# Calculated Poisson's ratio, density and Young's modulus for crystals that contain yttrium

This table covers 11 crystals that contain yttrium. For each, the Poisson's ratio, density and Young's modulus were computed with MACE-MPA-0. MACE 0.3.16 was used.

```
crystal,Poisson's ratio,density (g/cm³),Young's modulus (GPa)
LaYCl6 (P-3),0.289,3.50,40
Y3Al3NiPd2 (P-6),0.320,5.77,88
LiYHf2O6 (P4/mmm),0.323,6.78,178
Y3As2P (Immm),0.230,5.12,130
LaY7H8O8 (P4mm),0.253,4.81,167
LaYNb2O8 (P2),0.321,5.58,146
YTi2CoH6 (Amm2),0.320,4.82,120
La3YN (Pm-3m),0.258,6.04,71
YAs (rock salt),0.231,5.45,123
Y2TiSiO7 (Cm),0.345,3.85,105
YRe2SiB (Cmcm),0.343,10.23,162
```

Of all entries, the Poisson's ratio of Y2TiSiO7 is highest (0.345). That of Y3As2P is lowest (0.230). For these crystals, the density cannot be told from the Poisson's ratio. No clear relation is found. Nearly equal Poisson's ratio does not mean equal density here. Y2TiSiO7 has 0.345 and 3.85 g/cm³. YRe2SiB has 0.343 and 10.23 g/cm³.

It cannot be concluded from calculations of this kind that every crystal listed can be made. Some of them exist only on paper.